This entry holds the density and volume per atom of 14 crystals of two elements, as calculated with RPBE in VASP. Unlike the other columns, the mean atomic mass is taken from the formula rather than calculated.

| crystal | structure | density (g/cm³) | volume per atom (Å³) | mean atomic mass (u) |
|---|---|---|---|---|
| SnTe | rock salt | 6.0 | 34.0 | 123.2 |
| InAs | rock salt | 6.4 | 24.5 | 94.9 |
| SnSe | rock salt | 5.7 | 28.8 | 98.8 |
| CdS | rock salt | 5.5 | 21.6 | 72.2 |
| MoSi2 | I4/mmm | 6.1 | 13.7 | 50.7 |
| CaF2 | fluorite | 2.9 | 14.7 | 26.0 |
| NaI | rock salt | 3.3 | 37.8 | 74.9 |
| CdSe | rock salt | 6.4 | 24.6 | 95.7 |
| LiCl | rock salt | 1.9 | 18.1 | 21.2 |
| CsMg3 | Pmm2 | 2.1 | 40.6 | 51.5 |
| SrO | rock salt | 4.7 | 18.2 | 51.8 |
| AlCl | rock salt | 1.7 | 30.3 | 31.2 |
| EuO | rock salt | 8.3 | 16.8 | 84.0 |
| NbRh | P4/mmm | 10.1 | 16.1 | 97.9 |

The density is highest for NbRh, with 10.1 g/cm³, and lowest for AlCl, with 1.7 g/cm³. On the whole, the density rises with the mean atomic mass: where the mean atomic mass is higher, the density is mostly higher too. Compare SnTe and EuO: mean atomic mass 123.2 u and 84.0 u, density 6.0 g/cm³ and 8.3 g/cm³. Here the crystal with the higher mean atomic mass has the lower density, against the trend. Density is mean atomic mass divided by volume per atom. The atoms of SnTe are heavier than those of EuO, but they also occupy 34.0 Å³ each compared with 16.8 Å³. The larger volume per atom is therefore what makes SnTe the less dense crystal. MoSi2 and CsMg3 have nearly the same mean atomic mass (50.7 u and 51.5 u), but their densities differ clearly, 6.1 g/cm³ against 2.1 g/cm³.